Maximum shift of a host atom, outward shift of the neighbours and density of states near the Fermi level for a set of point defects in crystals that contain molybdenum

I calculated maximum shift of a host atom, outward shift of the neighbours and density of states near the Fermi level for 13 point defects in crystals that contain molybdenum with r2SCAN, using the unnamed code. The results are collected in the table below.

```
crystal    crystal structure                                                                         defect  max. shift of a host atom (Å)  mean outward shift of neighbours (Å)  DOS within 0.4 eV of the Fermi level (states/eV per atom)
Ru6WMo                  Amm2  Ru-on-W antisite, −4.5% biaxial strain in the (11-20) plane, cell of 32 atoms                          0.025                                 -0.02                                                      0.813
NbMoN2                 P-6m2                                            Mo-on-Nb antisite, cell of 48 atoms                          0.027                                 -0.03                                                      0.557
VMoN2               P6_3/mmc                                                    N vacancy, cell of 31 atoms                          0.072                                  0.03                                                      0.469
W6Mo                    C2/m                             W vacancy (next to 1 Mo and 7 W), cell of 27 atoms                          0.035                                 -0.02                                                      0.456
WMoC                   I-4m2                             C vacancy (next to 4 Mo and 2 W), cell of 29 atoms                          0.163                                 -0.05                                                      0.431
CrMoCN                 P-6m2                                                   Mo vacancy, cell of 31 atoms                          0.083                                  0.00                                                      0.367
W3Mo5N8                   Pm                                     Mo vacancy (site 4 of 5), cell of 31 atoms                          0.197                                  0.04                                                      0.337
HfMoSi2C4               P3m1                                     Si vacancy (site 1 of 2), cell of 31 atoms                          0.399                                  0.32                                                      0.318
WMoSi4C6                P3m1                                      C vacancy (site 2 of 6), cell of 47 atoms                          0.647                                  0.22                                                      0.311
Al8Mo3                  C2/m                                    Mo vacancy (11-fold site), cell of 32 atoms                          0.188                                  0.00                                                      0.252
ReMoO6                  P4mm                            O vacancy (next to 1 Mo and 1 Re), cell of 31 atoms                          0.372                                  0.14                                                      0.213
W5Mo2C7                   Cm                                      C vacancy (site 6 of 7), cell of 41 atoms                          0.048                                  0.03                                                      0.184
W2MoSi5Ge                 Cm               Ge-on-Si antisite (next to 1 Mo, 5 Si and 4 W), cell of 27 atoms                          0.031                                  0.02                                                      0.113
```

As a rule, the maximum shift of a host atom is larger where the outward shift of the neighbours is larger, though not in every case. This does not hold for the Ge-on-Si antisite in W2MoSi5Ge and the C vacancy in WMoC. Although the Ge-on-Si antisite in W2MoSi5Ge has the larger outward shift of the neighbours (0.02 Å against -0.05 Å), its maximum shift of a host atom of 0.031 Å is smaller than that of the C vacancy in WMoC, 0.163 Å. I record a further deviation for the N vacancy in VMoN2 relative to the Mo vacancy in Al8Mo3: the outward shift of the neighbours of the N vacancy in VMoN2 (0.03 Å) is larger than that of the Mo vacancy in Al8Mo3 (0.00 Å), whereas the maximum shift of a host atom of the N vacancy in VMoN2 (0.072 Å) is smaller than that of the Mo vacancy in Al8Mo3 (0.188 Å).